# Calculated elastic constant C33 and volume per atom for crystals that contain molybdenum

I ran rVV10 calculations in the unnamed plane-wave code for 11 crystals that contain molybdenum, and the table collects the resulting elastic constant C33 and volume per atom.

```
crystal           C33 (GPa)  volume per atom (Å³)
MoTeSe (P-6m2)         53.3                 23.82
MoTe2 (P6_3/mmc)       49.6                 26.59
W2MoO6 (P3m1)          66.3                 11.64
Mo2Te3Se (P3m1)        51.7                 25.18
MoSe2 (P6_3/mmc)       54.9                 21.34
WMoS4 (P-3m1)          57.0                 18.57
WMoSe2S2 (P-6m2)       56.3                 19.91
MoSnSeS3 (P3m1)        44.0                 22.00
WMoTe2S2 (P-6m2)       54.5                 22.23
TiMo3S8 (P-6m2)        56.0                 18.78
WMoSe4 (P-6m2)         55.5                 21.36
```

The volume per atom is largest for MoTe2, with 26.59 Å³, and smallest for W2MoO6, with 11.64 Å³. On the whole, the elastic constant C33 goes down as the volume per atom goes up: where the volume per atom is larger, the elastic constant C33 is usually lower. MoTeSe and MoSnSeS3 are a case where the trend breaks. Although MoTeSe has the larger volume per atom, at 23.82 Å³ versus 22.00 Å³, its elastic constant C33 is higher, at 53.3 GPa versus 44.0 GPa. Splitting the table helps here: the 4 crystals that contain tellurium average 24.45 Å³ in volume per atom, the others 19.09 Å³. The volume per atom is almost identical for MoSnSeS3 (22.00 Å³) and WMoTe2S2 (22.23 Å³), while the elastic constant C33 is quite different: 44.0 GPa against 54.5 GPa.